This table covers surface energy and mean nearest-neighbour distance for 15 films with (010) faces that contain tin. The numbers come from calculations. They were run in SevenNet with SevenNet-l3i5.

\begin{tabular}{lrrrr}
\hline
crystal & crystal structure & film & surface energy (J/m²) & mean nearest-neighbour distance (Å) \\
\hline
SiGeSnN4(010) & P2\_1/m & 6.2 Å & 1.62 & 1.78 \\
Ge2SnN4(010) & P2\_1/m & 6.4 Å & 1.59 & 1.84 \\
GeSn2N4(010) & P2\_1/m & 8.3 Å & 1.44 & 1.93 \\
Rh2Sn(010) & Pnma & 4.2 Å & 1.29 & 2.66 \\
HfSnO4(010) & P2\_1/c & 4.8 Å & 1.20 & 2.00 \\
NiSn(010) & Pnma & 9.5 Å & 1.09 & 2.57 \\
GeSnO4(010) & Cmmm & 9.8 Å & 1.00 & 1.96 \\
Mg2SnO4(010) & Pbam & 9.8 Å & 0.87 & 1.99 \\
Cd2SnO4(010) & Pbam & 5.0 Å & 0.76 & 2.11 \\
NiPtSn2(010) & Pnnm & 10.6 Å & 0.74 & 2.63 \\
Zn2SnO4(010) & Pbam & 9.7 Å & 0.40 & 1.96 \\
InSn(010) & C2/m & 8.2 Å & 0.25 & 3.15 \\
CuAuSn8(010) & C222 & 18.3 Å & 0.21 & 2.80 \\
Mg2SnS3(010) & Immm & 8.2 Å & 0.20 & 2.63 \\
AuSn2Sb2(010) & Aea2 & 6.6 Å & 0.11 & 2.76 \\
\hline
\end{tabular}

A higher surface energy mostly goes with a smaller mean nearest-neighbour distance. The link is not strict. An exception is Rh2Sn(010) compared with Zn2SnO4(010). Its surface energy is higher: 1.29 J/m² versus 0.40 J/m². Its mean nearest-neighbour distance is larger: 2.66 Å versus 1.96 Å. InSn(010) has the largest mean nearest-neighbour distance in the table, at 3.15 Å. SiGeSnN4(010) has the smallest, at 1.78 Å.